### Table of lattice parameter a and formation energy: crystals with the half-Heusler structure

Values: lattice parameter a and formation energy of 14 crystals with the half-Heusler structure, obtained from r2SCAN calculations run in VASP 6.6.1.

```
crystal,a (Å),formation energy (eV/atom)
NbRhGe,5.94,-0.667
NbRhPb,6.25,-0.265
YPtBi,6.71,-1.180
LiAgO,5.34,-0.762
NbRhSi,5.88,-0.737
NbRhSn,6.17,-0.579
InIrAs,6.19,-0.135
InAuGe,6.44,0.106
ScRhS,5.90,-1.148
HfRuTe,6.26,-0.732
ZnHgP,6.28,0.320
ScNiBi,6.22,-0.714
LiZnN,4.87,-0.433
TiMoSi,5.96,0.330
```

Sorting by formation energy gives no clear order in lattice parameter a.